**Calculated defect formation energy, outward shift of the neighbours and maximum shift of a host atom for oxygen vacancies**

The table lists 7 oxygen vacancies with their defect formation energy, outward shift of the neighbours and maximum shift of a host atom, calculated with PET-OMat-S in UPET.

\begin{tabular}{lrrrrr}
\hline
crystal & crystal structure & defect & defect formation energy (eV) & mean outward shift of neighbours (Å) & max. shift of a host atom (Å) \\
\hline
SiO2 & C2 & O vacancy (site 3 of 5), cell of 23 atoms & 1.3 & -0.2 & 0.38 \\
GeO2 & I4\_1/amd & O vacancy, cell of 29 atoms & 1.8 & 0.0 & 0.23 \\
IrO2 & rutile & O vacancy, cell of 23 atoms & 2.2 & -0.1 & 0.20 \\
HfO2 & P2\_1/c & O vacancy (3-fold site), cell of 23 atoms & 1.2 & 0.0 & 0.13 \\
TiO & P-62m & O vacancy, cell of 35 atoms & 0.1 & 0.0 & 0.07 \\
SrO & rock salt & O vacancy, cell of 31 atoms & 0.9 & 0.1 & 0.07 \\
La2O3 & P-3m1 & O vacancy (6-fold site), +1.5\% biaxial strain in the (0001) plane, cell of 29 atoms & 0.6 & 0.0 & 0.04 \\
\hline
\end{tabular}

Of all entries, the O vacancy in IrO2 has the highest defect formation energy (2.2 eV) and the O vacancy in TiO has the lowest (0.1 eV). The defect formation energy and the maximum shift of a host atom tend to rise together: a higher defect formation energy usually means a larger maximum shift of a host atom. The O vacancy in IrO2 and the O vacancy in SiO2 go against this tendency: the O vacancy in IrO2 has the higher defect formation energy (2.2 eV against 1.3 eV), yet its maximum shift of a host atom, 0.20 Å, is smaller than that of the O vacancy in SiO2, 0.38 Å.

The defects considered are neutral. Atoms removed or added are exchanged with the pure elements.